# Volume per atom, band gap and density across crystals of space group C2/m

I ran 16 crystals of space group C2/m through GPAW 26.7.0 at the r2SCAN+D3(BJ) level. The table gives their volume per atom, band gap and density.

| crystal | volume per atom (Å³) | band gap (eV) | density (g/cm³) |
|---|---|---|---|
| Hf2VTe2S4 | 24.94 | 0.0 | 5.854 |
| ZnPS3 | 19.59 | 2.5 | 3.264 |
| Bi2Sb2Te5S | 32.39 | 0.3 | 6.827 |
| AlCl3 | 21.85 | 5.8 | 2.533 |
| SiI3 | 42.13 | 3.0 | 4.029 |
| GeSnSe2S2 | 23.21 | 0.5 | 4.930 |
| TaPt2Te6 | 26.61 | 0.0 | 9.270 |
| YCl3 | 29.62 | 5.0 | 2.737 |
| O | 11.45 | 1.2 | 2.319 |
| Se | 22.30 | 0.0 | 5.881 |
| ZrSn2S6 | 22.94 | 1.0 | 4.191 |
| Hf3Te2Se2S2 | 26.36 | 0.0 | 7.090 |
| NbTe2 | 26.11 | 0.0 | 7.380 |
| NbBr4 | 28.92 | 1.1 | 4.737 |
| TeSe2 | 31.81 | 0.8 | 4.969 |
| GeAs | 23.44 | 0.6 | 5.226 |

The mean band gap is 0.2 eV for the 6 crystals that contain tellurium. For all others it is 2.1 eV. If you sort by density, the band gap mostly drops as you go. A higher density tends to mean a smaller band gap. Bi2Sb2Te5S and Hf2VTe2S4 go against this. Bi2Sb2Te5S has the higher density of the two (6.827 g/cm³ against 5.854 g/cm³), but its band gap is larger: 0.3 eV against 0.0 eV.